### Calculated Young's modulus, longitudinal speed of sound and Poisson's ratio of crystals that contain chlorine

This section collects the Young's modulus, longitudinal speed of sound and Poisson's ratio of 8 crystals that contain chlorine. Every value was obtained from SevenNet-l3i5 calculations carried out in SevenNet 0.13.0.

```
crystal,structure,Young's modulus (GPa),longitudinal speed of sound (km/s),Poisson's ratio
Cd2ClOF,Cmme,19,3.4,0.415
CsRbClF,P4mm,10,2.3,0.358
CsRbSnCl6,F-43m,11,2.2,0.298
Na4InBH8Cl2O8,P-4m2,42,4.7,0.288
K3TlCl4,Pm-3m,22,3.1,0.280
K5Br4Cl,I4/mmm,18,3.1,0.277
NaCl,rock salt,35,4.5,0.265
Al2Cl5F,I4/mmm,83,6.7,0.256
```

Among all entries, the highest Young's modulus is found for Al2Cl5F and the lowest Young's modulus for CsRbClF, with values of 83 GPa and 10 GPa respectively. The Young's modulus and the longitudinal speed of sound broadly rise together. Where the Young's modulus is higher, the longitudinal speed of sound is usually higher too. A counterexample is provided by CsRbSnCl6, whose Young's modulus of 11 GPa is higher than the 10 GPa of CsRbClF, while its longitudinal speed of sound of 2.2 km/s is lower than that of CsRbClF, which is 2.3 km/s.